The table lists the density, mean nearest-neighbour distance and formation energy of 21 crystals of space group P2/m, calculated with LDA in SIESTA 5.4.2.

```
crystal	density (g/cm³)	mean nearest-neighbour distance (Å)	formation energy (eV/atom)
TaNb3O8	7.1	1.986	-3.02
GaCd4CuO6	8.2	2.171	-1.34
VMo3N4	8.8	2.100	-1.25
TaMo3N4	11.1	2.159	-1.24
NbMoS4	5.0	2.419	-1.08
TiPtS4	5.9	2.397	-1.01
HfSnSe2S2	6.3	2.580	-0.98
ZrTaC2	10.7	2.237	-0.88
ZrTiSn2Se8	5.9	2.629	-0.77
TiSnSe4	5.8	2.585	-0.72
SnPbPBr	6.8	2.891	-0.51
ZrTiSn2Te8	6.7	2.828	-0.43
TiPtTe4	8.2	2.717	-0.41
NbPt3Se8	8.8	2.534	-0.40
TaPt3Se8	9.3	2.532	-0.39
TaNbSe5	5.8	2.466	-0.37
GeSnSe2S2	5.2	2.528	-0.36
Bi4Te3Se3	7.9	2.971	-0.31
InSbTe3	6.8	2.976	-0.20
Ti3W	8.7	2.658	-0.02
Co4NiCu2Ir	11.7	2.448	0.16
```

A higher formation energy usually goes with a larger mean nearest-neighbour distance in this set. The trend fails for Co4NiCu2Ir against SnPbPBr: Co4NiCu2Ir leads in formation energy (0.16 eV/atom against -0.51 eV/atom), but its mean nearest-neighbour distance is smaller (2.448 Å against 2.891 Å). The mean nearest-neighbour distance ranges from 1.986 Å for TaNb3O8 up to 2.976 Å for InSbTe3. These calculations do not establish that every crystal here can be made. Some exist only on paper.